The volume per atom and band gap in this table rest on calculations with PBEsol in VASP and cover 8 crystals that contain oxygen.

```
crystal,structure,volume per atom (Å³),band gap (eV)
SiO2,P6_522,18.232,5.72
BaSr3Zr2O8,Amm2,15.608,3.14
CeZr3O8,Amm2,11.563,2.07
InAgW2O8,P2,12.359,1.31
InCuO2,P4mm,11.913,0.00
Mg5CoO6,P3m1,11.728,0.00
Cu6AsPO8,P23,10.919,0.00
Zr2TaGeO8,P-4m2,10.846,0.00
```

SiO2 shows the largest volume per atom in the table, at 18.232 Å³, while Zr2TaGeO8 shows the smallest volume per atom, at 10.846 Å³. The band gap and the volume per atom mostly rise together: a larger band gap usually comes with a larger volume per atom. Compared with InCuO2, CeZr3O8 has a larger band gap (2.07 eV against 0.00 eV) and still a volume per atom that is smaller (11.563 Å³ against 11.913 Å³).